The substitution energy, change in volume per atom and distance to the site's neighbours given here for 18 point defects in crystals that contain indium came from PBEsol calculations run in the unnamed code.

```
crystal	crystal structure	defect	substitution energy (eV)	change in volume (%)	mean distance to neighbours (Å)
Sc2GaIn2N5	Cm	C-doped, cell of 30 atoms	3.33	0.8	2.258
AlInB2P4	Amm2	Si-doped, cell of 32 atoms	1.10	-0.8	2.275
InP	wurtzite	Al-doped, cell of 48 atoms	-0.67	-0.9	2.394
Ga5In2P7	Imm2	Hf-doped, cell of 28 atoms	0.16	-0.1	2.482
AlIn3BiAs3	Amm2	Si-doped, cell of 32 atoms	0.06	-2.5	2.524
In3AgP2Te2	P-4m2	Si-doped, cell of 32 atoms	1.03	0.1	2.556
In3P2N	P3m1	Si-doped, cell of 24 atoms	0.21	4.1	2.563
GaIn4Sb3As2	Cm	Zn-doped, cell of 30 atoms	0.28	-1.8	2.573
Ga3In5Ir4	P-43m	Ge-doped, cell of 24 atoms	0.20	0.0	2.596
Mg2InCuS4	I-42m	Cl-doped, cell of 32 atoms	0.64	1.6	2.660
GaInCuAgSe4	I-4	Tl-doped, cell of 32 atoms	0.85	0.6	2.694
InCuTe2	I-42d	Si-doped, cell of 32 atoms	1.52	-0.9	2.699
In7Pd3	Im-3m	Ni-doped, cell of 40 atoms	0.87	-0.8	2.712
In2AsP	Pmn2_1	Sb-doped, cell of 32 atoms	0.44	1.6	2.769
Ti3In	P6_3/mmc	Sn-doped, cell of 24 atoms	-0.79	-0.1	2.910
ScInCu	P6_3/mmc	Hf-doped, cell of 36 atoms	0.52	-0.2	3.004
BaIn9Ir2	P6/mmm	Zn-doped, cell of 24 atoms	0.24	-1.2	3.018
MgIn7	Fm-3m	Cd-doped, cell of 32 atoms	0.37	0.3	3.284
```

Knowing the substitution energy of a crystal here gave no clear indication of its change in volume per atom. The highest substitution energy in the table belonged to C-doped Sc2GaIn2N5 (3.33 eV), the lowest to Sn-doped Ti3In (-0.79 eV). The energies listed are for neutral defects, taking the pure elements as the source and sink of exchanged atoms.